The table lists the mean nearest-neighbour distance and density of 10 crystals of space group Cmcm that contain silicon, calculated with HSE06 in the unnamed plane-wave code. The mean atomic mass is not a calculated result. It follows from the formula.

```
crystal    mean nearest-neighbour distance (Å)  density (g/cm³)  mean atomic mass (u)
HfCo2SiGe                                2.346              9.8                 79.41
TaSi2                                    2.515              8.8                 79.04
HfSi2                                    2.556              8.0                 78.22
MoSi2                                    2.565              6.3                 50.71
NbSi2                                    2.514              5.6                 49.69
ZrSi2                                    2.569              4.9                 49.13
VSi2                                     2.439              4.6                 35.70
TiSi2                                    2.486              4.1                 34.68
ScSi2                                    2.573              3.4                 33.71
MgSiO3                                   1.839              4.1                 20.08
```

Range of the density: from 3.4 g/cm³ for ScSi2 to 9.8 g/cm³ for HfCo2SiGe. The mean atomic mass tends to be higher where the density is higher. This does not hold for MgSiO3 and ScSi2. The density of MgSiO3, 4.1 g/cm³, exceeds the 3.4 g/cm³ of ScSi2, but the mean atomic mass of MgSiO3 is lower: 20.08 u against 33.71 u. Density is mean atomic mass over volume per atom. For ScSi2 the denominator is 16.6 Å³, for MgSiO3 it is 8.1 Å³, and this difference outweighs the heavier atoms of ScSi2. Hence ScSi2 is less dense than MgSiO3. In the series VSi2 4.6 g/cm³, NbSi2 5.6 g/cm³, TaSi2 8.8 g/cm³, one element moves down its group, and the density rises at each step.